# Mean nearest-neighbour distance and ionisation energy of films that contain strontium

Using the unnamed code with r2SCAN, we computed the mean nearest-neighbour distance and ionisation energy of 11 films that contain strontium. The table gives the values.

<table>
<tr><th>crystal</th><th>crystal structure</th><th>film</th><th>mean nearest-neighbour distance (Å)</th><th>ionisation energy (eV)</th></tr>
<tr><td>SrO2(100)</td><td>–</td><td>10 Å, O at the surface</td><td>1.820</td><td>4.25</td></tr>
<tr><td>SrMoO4(001)</td><td>I4_1/a</td><td>6.1 Å</td><td>1.891</td><td>7.29</td></tr>
<tr><td>BaSrCu2O3(100)</td><td>–</td><td>13 Å, Sr at the surface</td><td>1.967</td><td>3.92</td></tr>
<tr><td>SrTa2O6(10-11)</td><td>P-31m</td><td>10.4 Å</td><td>1.968</td><td>7.43</td></tr>
<tr><td>SrZnO2(100)</td><td>Pnma</td><td>14.5 Å</td><td>2.059</td><td>5.14</td></tr>
<tr><td>BaSr2MgO4(11-20)</td><td>–</td><td>8 Å, Mg at the surface</td><td>2.186</td><td>3.90</td></tr>
<tr><td>SrCa2F6(10-10)</td><td>P-3m1</td><td>10.2 Å</td><td>2.276</td><td>7.54</td></tr>
<tr><td>SrBiClO2(100)</td><td>Cmcm</td><td>8.5 Å</td><td>2.390</td><td>5.99</td></tr>
<tr><td>SrCaCu2P2(11-20)</td><td>P-3m1</td><td>4.0 Å</td><td>2.422</td><td>3.50</td></tr>
<tr><td>SrCl2(100)</td><td>Pnnm</td><td>6.6 Å</td><td>2.823</td><td>7.78</td></tr>
<tr><td>Ba2SrS3(100)</td><td>Immm</td><td>11.0 Å</td><td>3.015</td><td>3.92</td></tr>
</table>

The largest mean nearest-neighbour distance in the table was found for Ba2SrS3(100), at 3.015 Å. The smallest mean nearest-neighbour distance was that of SrO2(100), at 1.820 Å. No clear trend linked the mean nearest-neighbour distance to the ionisation energy in this set of crystals. With almost equal mean nearest-neighbour distances (1.967 Å and 1.968 Å), BaSrCu2O3(100) and SrTa2O6(10-11) still came out with clearly different ionisation energies, 3.92 eV and 7.43 eV.